The minimum optical phonon frequency, lattice parameter a and bulk modulus of 8 crystals of space group Pm that contain copper were computed with LAMMPS 22 Jul 2025, using EAM, and are shown in the following table.

| crystal | min. optical phonon at Γ (cm⁻¹) | a (Å) | bulk modulus (GPa) |
|---|---|---|---|
| AlNi2Cu3 | 42 | 4.472 | 81.4 |
| Al2Co3Ni2Cu3 | 63 | 4.469 | 97.3 |
| Cu4AgPt | 42 | 4.527 | 105.0 |
| AlCu2Ag | 54 | 4.781 | 117.9 |
| Co5Cu2Ag | 91 | 5.154 | 141.5 |
| Cu3AgPt2 | 64 | 4.600 | 142.8 |
| Co9CuAg2 | 72 | 6.085 | 153.2 |
| CoCuAu2Pd2 | 63 | 4.790 | 170.9 |

As a rule, the bulk modulus is higher where the lattice parameter a is larger, though the rule is not strict. Compare AlNi2Cu3 with Al2Co3Ni2Cu3. The lattice parameter a of AlNi2Cu3 is larger (4.472 Å against 4.469 Å), while its bulk modulus is lower (81.4 GPa against 97.3 GPa), contrary to the tendency.